For 7 crystals that contain nitrogen, we collect here the birefringence and maximum zone-centre phonon frequency without LO shift as calculated with PBE using the unnamed code.

```
crystal     structure  birefringence, extraordinary less ordinary index  max. phonon at Γ, no LO shift (cm⁻¹)
AlN         rock salt                                             0.000                                440.50
GaN       zinc blende                                             0.000                                516.31
AlGa2N3            R3                                             0.038                                676.15
AlGa2N3        P6_3mc                                             0.036                                785.36
Al3Ga5N8         P3m1                                             0.035                                787.02
BN           wurtzite                                             0.037                               1109.79
NaNO3            R-3c                                            -0.221                               1347.23
```

Within this table, the birefringence and the maximum zone-centre phonon frequency without LO shift show no clear relation to each other. At one end of the range sits NaNO3, with a maximum zone-centre phonon frequency without LO shift of 1347.23 cm⁻¹. At the other end is AlN, with 440.50 cm⁻¹.